### Crystals that contain silicon: minimum direct gaps

This brief covers 9 crystals that contain silicon. Their minimum direct gaps were calculated with rSCAN, run in GPAW 26.7.0. The geometries used were relaxed with HSE06 in advance. The mean atomic mass is not a calculated result but follows from the formula.

```
crystal,structure,mean atomic mass (u),minimum direct gap (eV)
SiO2,P6_3/mmc,20.0,6.069
MgSiAs2,I-42d,50.6,1.508
SrSiAs2,I-42d,66.4,1.391
Au2SiPbS4,I222,94.7,1.833
Zn2SiSnO6,R3,37.4,2.918
SrAu2SiS4,I222,79.7,2.246
HfZn2SiO6,R3,43.3,4.168
CaSiAs2,I-42d,54.5,1.778
ZnCu2SiTe4,I-42m,91.4,0.604
```

Of all the entries, SiO2 has the largest minimum direct gap, at 6.069 eV. The smallest minimum direct gap, 0.604 eV, is found for ZnCu2SiTe4. As a tendency, a higher mean atomic mass goes with a smaller minimum direct gap. For Au2SiPbS4 and SrSiAs2 the order is different: Au2SiPbS4 has the higher mean atomic mass (94.7 u versus 66.4 u), while its minimum direct gap (1.833 eV) is larger than that of SrSiAs2 (1.391 eV). Splitting the table, the 3 crystals that contain oxygen give a mean minimum direct gap of 4.385 eV, and the rest give 1.560 eV. The minimum direct gap shows no steady trend down the group: MgSiAs2 1.508 eV, CaSiAs2 1.778 eV, SrSiAs2 1.391 eV.